## Crystals that contain mercury: band gaps

Using TASK as implemented in VASP, the band gaps of 6 crystals that contain mercury were calculated. The results are shown below. Before these calculations, the structures were relaxed with PBEsol. Unlike the other columns, the mean atomic mass comes from the formula alone and not from the calculations.

```
crystal            band gap (eV)  mean atomic mass (u)
CaHgO2 (R-3m)              3.514                    68
HgO (wurtzite)             0.000                   108
Hg5Te2Se2S (R3m)           0.000                   145
CaMg2Hg3O6 (C2/m)          3.169                    66
ZnHgSeS (P3m1)             1.332                    94
HgTe (wurtzite)            0.000                   164
```

For the 3 crystals in the table that contain oxygen, the mean band gap comes to 2.228 eV. The remaining crystals have a mean of 0.444 eV. Where the mean atomic mass is higher, the band gap is mostly smaller. For CaHgO2 (mean atomic mass 68 u, band gap 3.514 eV) and CaMg2Hg3O6 (mean atomic mass 66 u, band gap 3.169 eV), the tendency fails: the higher mean atomic mass belongs to CaHgO2, yet its band gap is larger.

The calculations say nothing about whether all of these crystals can be made. A number of them are known only in theory.